Crystals that contain carbon compared by mean nearest-neighbour distance and density of states near the Fermi level

The rows hold 8 crystals that contain carbon. Their mean nearest-neighbour distance and density of states near the Fermi level are calculated values, obtained with PBEsol in VASP 6.6.1. Mean atomic masses follow from the formulas. They are not results of the calculations.

| crystal | structure | mean atomic mass (u) | mean nearest-neighbour distance (Å) | DOS within 0.2 eV of the Fermi level (states/eV per atom) |
|---|---|---|---|---|
| Nb3V2CN4 | Immm | 44.9 | 2.11 | 0.495 |
| Mo2SiC | R-3m | 58.0 | 2.25 | 0.728 |
| TiTa2SiC2 | P-3m1 | 77.0 | 2.25 | 0.599 |
| Zr2Hf2WC5 | R-3m | 78.3 | 2.27 | 0.229 |
| ZrHf2C2N | P-3m1 | 81.0 | 2.27 | 0.165 |
| Hf3CN2 | I4/mmm | 95.9 | 2.25 | 0.237 |
| Sr2AuC | Cmcm | 96.1 | 2.68 | 0.697 |
| Hf3Ge2SnC2 | Pmm2 | 102.9 | 2.26 | 0.467 |

The mean nearest-neighbour distance ranges from 2.11 Å for Nb3V2CN4 to 2.68 Å for Sr2AuC. Crystals with a higher mean atomic mass tend to have a larger mean nearest-neighbour distance. One exception is Hf3CN2. Its mean atomic mass is higher than that of Zr2Hf2WC5, 95.9 u against 78.3 u. Yet its mean nearest-neighbour distance is smaller, 2.25 Å against 2.27 Å.